## Calculated formation energy, minimum direct gap and mean nearest-neighbour distance for crystals of space group R3m

Calculations with LDA in VASP give the formation energy, minimum direct gap and mean nearest-neighbour distance shown here. The set holds 10 crystals of space group R3m. The mean atomic mass is not a calculated result. It follows from the formula.

| crystal | formation energy (eV/atom) | minimum direct gap (eV) | mean atomic mass (u) | mean nearest-neighbour distance (Å) |
|---|---|---|---|---|
| WSe2 | -0.597 | 1.7 | 113.93 | 2.5141 |
| ZnAlInO4 | -2.409 | 1.9 | 38.74 | 1.9299 |
| MgHgSe2 | -0.704 | 0.2 | 95.71 | 2.5729 |
| Al3In2As5 | -0.340 | 0.6 | 68.52 | 2.4830 |
| K2TaNbO6 | -3.005 | 1.8 | 44.80 | 2.1179 |
| YSc2In2N5 | -1.331 | 1.0 | 47.85 | 2.2756 |
| WS2 | -1.024 | 2.0 | 82.65 | 2.3918 |
| YAlAsP | -0.618 | 1.4 | 55.45 | 2.4962 |
| Zn5Te4S | -0.445 | 0.5 | 86.94 | 2.5068 |
| MgZn3PbS5 | -0.858 | 1.1 | 58.79 | 2.3648 |

At the top of the range is MgHgSe2, with the largest mean nearest-neighbour distance: 2.5729 Å. At the bottom is ZnAlInO4, with 1.9299 Å. In most cases, the mean nearest-neighbour distance is larger when the mean atomic mass is higher. This is a tendency, not a law. Not every crystal fits. WS2 has a higher mean atomic mass than YAlAsP (82.65 u against 55.45 u), but a smaller mean nearest-neighbour distance (2.3918 Å against 2.4962 Å).